# Crystals of space group R-3: effective electron mass and minimum direct gap

VASP 6.6.1 was used with optB88-vdW to calculate effective electron mass and minimum direct gap. The calculations cover 6 crystals of space group R-3. The table below gives the results. The crystal structures were relaxed beforehand with PBEsol. Unlike the other values, the mean atomic mass requires no calculation. The formula determines it.

| crystal | mean atomic mass (u) | electron mass (mₑ) | minimum direct gap (eV) |
|---|---|---|---|
| HfCdB2O6 | 40.85 | 0.6 | 4.642 |
| CaSnO3 | 41.36 | 0.4 | 3.455 |
| BaZrB2O6 | 34.62 | 1.4 | 4.429 |
| CdSnO3 | 55.82 | 0.2 | 1.306 |
| MgSnO3 | 38.20 | 0.3 | 3.038 |
| ZnSnO3 | 46.42 | 0.2 | 1.617 |

In this table, a larger effective electron mass tends to go with a larger minimum direct gap. The tendency has exceptions. BaZrB2O6 and HfCdB2O6 are an example of an exception. Although the effective electron mass of BaZrB2O6 is larger, at 1.4 mₑ against 0.6 mₑ, its minimum direct gap is smaller, at 4.429 eV against 4.642 eV.